What follows is a table of 11 crystals of three elements together with their effective hole mass and volume per atom, each value calculated with LDA in SIESTA.

| crystal | structure | hole mass (mₑ) | volume per atom (Å³) |
|---|---|---|---|
| LiGe2N3 | Cmc2_1 | 0.812 | 10.955 |
| RbInTe2 | I4/mcm | 0.635 | 33.641 |
| MgSn3O4 | P4mm | 0.483 | 16.619 |
| Li7NbO6 | R3 | 1.159 | 8.934 |
| YAlO3 | R-3 | 1.608 | 10.924 |
| Na4H3Cl | Pm-3m | 1.201 | 16.282 |
| ZrPtS4 | P2/m | 0.439 | 18.709 |
| Mg5Te4S | R3m | 0.481 | 30.272 |
| BaMg2Sb2 | P-3m1 | 0.218 | 30.912 |
| Ba3SrTe4 | Pm-3m | 0.322 | 39.299 |
| BSbO4 | I4_1/amd | 1.755 | 9.159 |

Of the crystals in the table, BSbO4 has the largest effective hole mass, at 1.755 mₑ, and BaMg2Sb2 the smallest effective hole mass, at 0.218 mₑ. The two properties tend to move in opposite directions: where the volume per atom is larger, the effective hole mass is usually smaller.

The comparison between RbInTe2 and ZrPtS4 departs from this pattern, since RbInTe2 has the larger volume per atom, 33.641 Å³ against 18.709 Å³, while its effective hole mass is larger, 0.635 mₑ against 0.439 mₑ. Likewise, YAlO3 has a larger volume per atom than Li7NbO6 (10.924 Å³ against 8.934 Å³), and still the effective hole mass of YAlO3 is larger, with 1.608 mₑ compared with 1.159 mₑ.

Volumes calculated with LDA tend to come out slightly smaller than measured ones, which makes the densities slightly too high.